Each of the 12 films with (100) faces in the table was calculated with LDA in VASP, and the columns give the density of states near the Fermi level and net spin moment per atom that came out. The crystal structures were relaxed beforehand with PBEsol, a different method from the one used for these values.

| crystal | crystal structure | film | DOS within 0.2 eV of the Fermi level (states/eV per atom) | net moment per atom (μB) |
|---|---|---|---|---|
| CoRuSiGe(100) | P2_1 | 4.6 Å | 1.08 | 0.00 |
| ThCo2As2(100) | P4/nmm | 8.3 Å | 0.82 | 0.06 |
| LaCeMg4Zn4(100) | – | 9 Å, Ce at the surface | 1.81 | 0.12 |
| VO2(100) | rutile | 11.3 Å | 0.65 | 0.22 |
| La2Co2Se2O3(100) | I4/mmm | 6.0 Å | 0.62 | 0.31 |
| Co2C(100) | Pnnm | 4.3 Å | 1.35 | 0.39 |
| AlCoPt(100) | I4mm | 5.5 Å | 1.06 | 0.53 |
| LaMnAs(100) | P4/nmm | 10.0 Å | 0.99 | 0.53 |
| Fe2TeSe(100) | Pmmn | 5.8 Å | 1.16 | 0.72 |
| MnGaNi2(100) | I4/mmm | 7.5 Å | 0.78 | 0.98 |
| MnCoSi(100) | Pnma | 8.4 Å | 0.93 | 1.18 |
| Mn2FeSn(100) | Ama2 | 4.2 Å | 1.30 | 2.13 |

The highest density of states near the Fermi level belongs to LaCeMg4Zn4(100) (1.81 states/eV per atom), the lowest density of states near the Fermi level to La2Co2Se2O3(100) (0.62 states/eV per atom). The net spin moment per atom does not follow the density of states near the Fermi level in any clear way across these crystals.